The table below contains 9 oxygen-doped crystals that contain phosphorus, together with their change in volume per atom, distance to the site's neighbours and substitution energy as calculated in VASP 6.6.1 with r2SCAN.

\begin{tabular}{lrrrrr}
\hline
crystal & crystal structure & defect & change in volume (\%) & mean distance to neighbours (Å) & substitution energy (eV) \\
\hline
TaNb3P4 & C2 & O-doped, cell of 32 atoms & -1.8 & 2.454 & -0.3 \\
Nb2PC & P6\_3/mmc & O-doped, cell of 32 atoms & 0.1 & 2.323 & -1.1 \\
In3P2N & Pm & O-doped, cell of 24 atoms & 1.0 & 2.318 & -2.4 \\
Al4As3P & R3m & O-doped, cell of 32 atoms & -2.0 & 2.274 & -1.2 \\
Al6P5N & P31m & O-doped, cell of 36 atoms & -2.1 & 2.179 & -2.0 \\
Ga2PN & P3m1 & O-doped, cell of 32 atoms & 1.2 & 2.153 & -1.6 \\
AlGa3P2N2 & P3m1 & O-doped, cell of 32 atoms & 1.6 & 2.142 & -1.7 \\
Ga6PN5 & P3m1 & O-doped, cell of 36 atoms & 1.2 & 2.069 & -0.7 \\
Al4PN3 & Pm & O-doped, cell of 32 atoms & 0.5 & 1.979 & -0.4 \\
\hline
\end{tabular}

The highest substitution energy in the table belongs to O-doped TaNb3P4, at -0.3 eV, and the lowest to O-doped In3P2N, at -2.4 eV. There is no clear tendency linking the substitution energy to the change in volume per atom here. The defect energies are for neutral defects, with atoms exchanged with the pure elements.